This brief records the band gap, density of states near the Fermi level, formation energy and volume per atom calculated for 10 crystals that contain hydrogen. All values came from PBEsol calculations run in GPAW 26.7.0.

```
crystal	band gap (eV)	DOS within 0.2 eV of the Fermi level (states/eV per atom)	formation energy (eV/atom)	volume per atom (Å³)
ZrTiH2 (Pmmm)	0.000	0.58	-0.448	11.2
VMoH (Cm)	0.000	0.40	-0.141	10.3
LiAg3Sn2H4 (C2)	0.000	0.21	0.224	14.1
ScGaTe2H2 (Pmm2)	0.000	0.21	-0.369	17.5
GaSnH5 (Immm)	0.000	0.16	0.308	11.8
ZrCuH6 (R-3m)	0.000	0.16	-0.050	6.4
RbHgH3 (cubic perovskite)	0.000	0.13	-0.004	14.0
MgGaHC (P4/mmm)	0.000	0.12	0.396	10.6
K2GaAgH6 (Fm-3m)	0.000	0.10	-0.086	11.6
MgZnAg2H6 (Fm-3m)	0.000	0.07	0.440	9.8
```

The volume per atom was largest for ScGaTe2H2, with 17.5 Å³, and smallest for ZrCuH6, with 6.4 Å³. No clear relation between the volume per atom and the density of states near the Fermi level appeared in this table. PBEsol band gaps tend to underestimate the measured gaps. Calculations of this kind left open whether all these crystals can be made. Several of them are known only as computed structures.